**Formation energy, volume per atom and net spin moment per atom outside the frozen 4f shells: results for crystals of space group R-3m**

For 8 crystals of space group R-3m, we calculated formation energy, volume per atom and net spin moment per atom outside the frozen 4f shells with PBE in VASP. The results are in the table. The mean atomic mass is not a calculated result. It follows from the formula.

```json
[
  {"crystal": "Tb2Tl3Fe8Co6", "formation energy (eV/atom)": 0.287, "volume per atom (Å³)": 15.41, "net moment per atom, without frozen 4f (μB)": 1.36, "mean atomic mass (u)": 91.1},
  {"crystal": "NdNi9Au2", "formation energy (eV/atom)": -0.101, "volume per atom (Å³)": 13.48, "net moment per atom, without frozen 4f (μB)": 0.32, "mean atomic mass (u)": 88.9},
  {"crystal": "Tm2Ni17B3", "formation energy (eV/atom)": -0.186, "volume per atom (Å³)": 11.75, "net moment per atom, without frozen 4f (μB)": 0.01, "mean atomic mass (u)": 62.2},
  {"crystal": "Nd2Ni17C3", "formation energy (eV/atom)": -0.078, "volume per atom (Å³)": 12.00, "net moment per atom, without frozen 4f (μB)": 0.00, "mean atomic mass (u)": 60.1},
  {"crystal": "Ho2Fe17C3", "formation energy (eV/atom)": -0.089, "volume per atom (Å³)": 12.10, "net moment per atom, without frozen 4f (μB)": 1.55, "mean atomic mass (u)": 59.8},
  {"crystal": "Pr2Cr17B3", "formation energy (eV/atom)": 0.176, "volume per atom (Å³)": 13.23, "net moment per atom, without frozen 4f (μB)": 0.00, "mean atomic mass (u)": 54.5},
  {"crystal": "HoCo12B6", "formation energy (eV/atom)": -0.351, "volume per atom (Å³)": 9.87, "net moment per atom, without frozen 4f (μB)": 0.37, "mean atomic mass (u)": 49.3},
  {"crystal": "HoMn12B6", "formation energy (eV/atom)": -0.269, "volume per atom (Å³)": 10.28, "net moment per atom, without frozen 4f (μB)": 0.60, "mean atomic mass (u)": 46.8}
]
```

Across the table, the volume per atom ranges from 9.87 Å³ for HoCo12B6 to 15.41 Å³ for Tb2Tl3Fe8Co6. In most cases, the crystal with the larger volume per atom also has the higher formation energy. Not all crystals follow this. NdNi9Au2 has a larger volume per atom than Nd2Ni17C3, 13.48 Å³ against 12.00 Å³. Its formation energy, −0.101 eV/atom, is still lower than the −0.078 eV/atom of Nd2Ni17C3. For the 3 crystals that contain holmium, the volume per atom averages 10.75 Å³. The remaining crystals average 13.17 Å³.